## Calculated maximum gap near the Fermi level and distance to the site's neighbours for point defects in crystals that contain sulfur

For 8 point defects in crystals that contain sulfur, the maximum gap near the Fermi level and distance to the site's neighbours were obtained from PW91 calculations carried out in SIESTA 5.4.2, and the results are compiled below.

| crystal | crystal structure | defect | max. gap near the Fermi level (eV) | mean distance to neighbours (Å) |
|---|---|---|---|---|
| Zn2HgS3 | P6_3mc | In-doped, cell of 36 atoms | 0.5 | 2.587 |
| MgZn2Cd3S6 | P3m1 | In-doped, cell of 36 atoms | 1.2 | 2.606 |
| Zn2SeS | Pmn2_1 | 25% As | 1.1 | 2.447 |
| CdPb3S4 | Pmmm | 16.7% Sb | 0.2 | 2.839 |
| Zn8SeS7 | Pm | 12.5% Al | 1.7 | 2.344 |
| Cd2SeS | P3m1 | 16.7% Ag | 0.2 | 2.638 |
| CdZnS2 | P3m1 | Mg-doped, cell of 36 atoms | 1.6 | 2.500 |
| ZnS | Imm2 | 6.25% P, +0.75% biaxial strain in the (110) plane | 2.0 | 2.314 |

In most cases, the maximum gap near the Fermi level is smaller where the distance to the site's neighbours is larger. This tendency is not followed by In-doped MgZn2Cd3S6 and In-doped Zn2HgS3. Although the distance to the site's neighbours of In-doped MgZn2Cd3S6 is larger (2.606 Å against 2.587 Å), its maximum gap near the Fermi level of 1.2 eV is larger than the 0.5 eV of In-doped Zn2HgS3.